# Calculated density, lattice parameter a and Young's modulus of crystals of space group I-42m that contain silicon

For 13 crystals of space group I-42m that contain silicon, the table gives the density, lattice parameter a and Young's modulus, as calculated with PET-OMat-S in UPET. The mean atomic mass is not a calculated result. It follows from the formula.

```
crystal,mean atomic mass (u),density (g/cm³),a (Å),Young's modulus (GPa)
Li2FeSiO4,20.2,3.146,6.331,125.8
In2CdSiAs4,83.7,5.110,6.087,71.2
Ga2CdSiAs4,72.5,4.940,5.863,83.2
MgAg2SiSe4,73.0,4.694,5.829,40.2
La4Mn3FeSi4,74.1,5.921,5.726,67.4
MgCu2SiSe4,61.9,4.575,5.713,65.0
Al3Co4SiGe4,52.9,5.959,5.630,115.7
BeAl2SiAs4,48.8,3.778,5.548,115.3
Co4PtRuSi6,58.4,7.174,5.340,98.6
BeAl2SiP4,26.9,2.365,5.314,139.2
Zr2HfSiO8,43.1,6.590,4.984,134.7
SiGe2C5,29.2,4.875,4.307,455.4
BeAl2SiN4,18.4,3.184,4.247,344.4
```

Range of the Young's modulus: from 40.2 GPa for MgAg2SiSe4 to 455.4 GPa for SiGe2C5. The mean atomic mass tends to be lower where the Young's modulus is higher. An exception: the Young's modulus of In2CdSiAs4 is higher than that of MgAg2SiSe4 (71.2 GPa against 40.2 GPa), but its mean atomic mass is higher (83.7 u against 73.0 u).